Here are the Young's modulus, minimum optical phonon frequency and Poisson's ratio for 12 crystals of space group Cmm2. All values were calculated with PET-OMAD-S, using UPET.

```json
[
  {"crystal": "AlGa3Bi2As2", "Young's modulus (GPa)": 63.60, "min. optical phonon at Γ (cm⁻¹)": 40, "Poisson's ratio": 0.29},
  {"crystal": "Si3Ge2PbC2", "Young's modulus (GPa)": 119.34, "min. optical phonon at Γ (cm⁻¹)": 70, "Poisson's ratio": 0.28},
  {"crystal": "TaNbW2O8", "Young's modulus (GPa)": 299.51, "min. optical phonon at Γ (cm⁻¹)": 127, "Poisson's ratio": 0.31},
  {"crystal": "Ga2In2SbP3", "Young's modulus (GPa)": 78.49, "min. optical phonon at Γ (cm⁻¹)": 52, "Poisson's ratio": 0.29},
  {"crystal": "Si4GeSn3", "Young's modulus (GPa)": 75.59, "min. optical phonon at Γ (cm⁻¹)": 49, "Poisson's ratio": 0.30},
  {"crystal": "In2B2SbP3", "Young's modulus (GPa)": 52.48, "min. optical phonon at Γ (cm⁻¹)": 37, "Poisson's ratio": 0.39},
  {"crystal": "TaNbMo2", "Young's modulus (GPa)": 168.80, "min. optical phonon at Γ (cm⁻¹)": 88, "Poisson's ratio": 0.36},
  {"crystal": "Al2In2SbP3", "Young's modulus (GPa)": 78.67, "min. optical phonon at Γ (cm⁻¹)": 49, "Poisson's ratio": 0.30},
  {"crystal": "TaW2Mo", "Young's modulus (GPa)": 249.22, "min. optical phonon at Γ (cm⁻¹)": 88, "Poisson's ratio": 0.34},
  {"crystal": "Hf2WMoSi8", "Young's modulus (GPa)": 241.25, "min. optical phonon at Γ (cm⁻¹)": 87, "Poisson's ratio": 0.25},
  {"crystal": "Si5Sn2Pb", "Young's modulus (GPa)": 70.41, "min. optical phonon at Γ (cm⁻¹)": 43, "Poisson's ratio": 0.31},
  {"crystal": "TaNb2WO8", "Young's modulus (GPa)": 267.93, "min. optical phonon at Γ (cm⁻¹)": 99, "Poisson's ratio": 0.32}
]
```

Comparing the minimum optical phonon frequency with the Poisson's ratio, there is no clear relation between them for this set of crystals.

Whether every one of these crystals can be made is not something these calculations can tell us, and a few exist only on paper.